The table lists 11 crystals with the rock-salt structure with their density of states near the Fermi level, lattice parameter a and Fermi velocity. All values come from r2SCAN+rVV10 calculations run in VASP 6.6.1.

| crystal | DOS within 0.2 eV of the Fermi level (states/eV per atom) | a (Å) | mean Fermi velocity (×10⁵ m/s) |
|---|---|---|---|
| VO | 1.2 | 4.16 | 4.240 |
| VC | 0.5 | 4.14 | 4.917 |
| NbAs | 0.9 | 5.26 | 5.722 |
| ScSe | 0.6 | 5.45 | 6.721 |
| LaSe | 0.6 | 6.08 | 7.007 |
| NbP | 0.7 | 5.07 | 7.193 |
| ScS | 0.5 | 5.20 | 7.588 |
| ZrS | 0.6 | 5.21 | 7.998 |
| HgTe | 0.6 | 6.06 | 8.007 |
| YSe | 0.5 | 5.74 | 8.658 |
| InTe | 0.5 | 6.20 | 9.613 |

In the table, InTe has the largest lattice parameter a. That value is 6.20 Å. At the other end sits VC, with 4.14 Å. Put the Fermi velocity next to the lattice parameter a. Where the Fermi velocity is higher, the lattice parameter a is mostly larger as well. Compare NbP with NbAs. The Fermi velocity is 7.193 ×10⁵ m/s for NbP and 5.722 ×10⁵ m/s for NbAs. The lattice parameter a is 5.07 Å for NbP and 5.26 Å for NbAs. So here the trend breaks, since the lattice parameter a of NbP is smaller. ScS and ScSe are another case. Compare the Fermi velocity first: 7.588 ×10⁵ m/s for ScS and 6.721 ×10⁵ m/s for ScSe. So ScS has the higher Fermi velocity. Now the lattice parameter a: 5.20 Å for ScS and 5.45 Å for ScSe. So the lattice parameter a of ScS is smaller, which goes against the tendency. Now follow one group down the periodic table: ScSe 5.45 Å, YSe 5.74 Å, LaSe 6.08 Å. Only one element changes. The lattice parameter a rises at each step.